The table lists the lattice parameter b and effective electron mass of 8 crystals of space group P2 that contain oxygen, calculated with PBE in VASP 6.6.1.

```json
[
  {"crystal": "ZrSiGePbO8", "b (Å)": 5.67, "electron mass (mₑ)": 0.3},
  {"crystal": "HfSi2GeO8", "b (Å)": 5.27, "electron mass (mₑ)": 0.5},
  {"crystal": "Ag2Si2O5", "b (Å)": 4.98, "electron mass (mₑ)": 0.6},
  {"crystal": "ZrHf2GeO8", "b (Å)": 5.57, "electron mass (mₑ)": 1.0},
  {"crystal": "ZrSiSnO6", "b (Å)": 6.39, "electron mass (mₑ)": 1.1},
  {"crystal": "GaCuW2O8", "b (Å)": 5.73, "electron mass (mₑ)": 1.6},
  {"crystal": "LuScTa2O8", "b (Å)": 5.78, "electron mass (mₑ)": 1.8},
  {"crystal": "MgCdWMoO8", "b (Å)": 5.88, "electron mass (mₑ)": 2.0}
]
```

- In most cases, the lattice parameter b is larger where the effective electron mass is larger.
- Ag2Si2O5 has a larger effective electron mass than ZrSiGePbO8 (0.6 mₑ against 0.3 mₑ). Its lattice parameter b is nevertheless smaller: 4.98 Å against 5.67 Å.
- Of all entries, ZrSiSnO6 shows the largest lattice parameter b (6.39 Å) and Ag2Si2O5 the smallest lattice parameter b (4.98 Å).